# Calculated lattice parameter b, band gap and volume per atom for crystals of space group P-1

The table lists lattice parameter b, band gap and volume per atom for 15 crystals of space group P-1, calculated with PBE in SIESTA.

```
crystal        b (Å)  band gap (eV)  volume per atom (Å³)
SiGe2SnO8       5.39          0.923                10.196
Na2NiH4Se2O10   5.96          1.284                11.118
Ta2NbWO8        5.70          0.000                11.809
TaNb2WO8        5.72          0.000                11.818
Hf2TiNbO8       5.72          0.000                12.106
Y2TaNbO8        5.82          2.282                13.371
VW2MoSi8        6.42          0.000                13.524
TiW2MoSi8       6.47          0.000                13.857
AlCu            6.38          0.000                14.102
MnP4            5.86          0.380                14.833
Hf4ZnAl2Ga4Ag   5.27          0.000                17.316
Hf4ZnAlGa5Ag    5.26          0.000                17.343
Hf4ZnAl4Ga2Ag   5.27          0.000                17.345
Nb4S5O5         6.06          0.000                23.659
Ta4S5O5         6.01          0.000                23.896
```

The lattice parameter b ranges from 5.26 Å for Hf4ZnAlGa5Ag to 6.47 Å for TiW2MoSi8. The volume per atom and the lattice parameter b vary largely independently of one another across the table. Among the 3 crystals that contain gallium, the lattice parameter b averages 5.27 Å. For the remaining crystals, the average is 5.96 Å.

Calculations of this kind do not show whether all of these crystals can be made, and some of them exist only on paper.